# Computed minimum direct gaps of crystals of space group Pmm2

The minimum direct gaps given here for 13 crystals of space group Pmm2 were obtained by calculation, using r2SCAN+rVV10 as implemented in VASP. The crystal structures had been relaxed with PBE+D3(BJ) before these calculations were made. The mean atomic mass needs no calculation. It is given by the formula of each crystal. Calculations of this kind do not show whether all of these crystals can be made, and some of them exist only on paper.

| crystal | minimum direct gap (eV) | mean atomic mass (u) |
|---|---|---|
| GaB7P4N4 | 0.6 | 20.3 |
| W3MoTe2Se6 | 1.0 | 114.7 |
| MgSn3O4 | 2.1 | 55.6 |
| W3MoSe8 | 1.2 | 106.6 |
| ZrHfGe2O8 | 1.5 | 45.2 |
| WMo3S8 | 1.5 | 60.7 |
| ZrTiI2N2 | 0.7 | 70.2 |
| ScBiO3 | 1.4 | 60.4 |
| ZrHfTi2O8 | 2.6 | 41.1 |
| SrPbAsBr | 1.3 | 112.4 |
| SiC3 | 1.3 | 16.0 |
| Ti2BrN2Cl | 0.9 | 39.9 |
| AlB3P2N2 | 1.4 | 18.7 |

Of all crystals in the table, ZrHfTi2O8 has the largest minimum direct gap (2.6 eV) and GaB7P4N4 the smallest (0.6 eV). Knowing the mean atomic mass of a crystal in this set does not tell you much about its minimum direct gap. Among the crystals, 4 contain oxygen. Their mean minimum direct gap is 1.9 eV, compared with 1.1 eV for the others.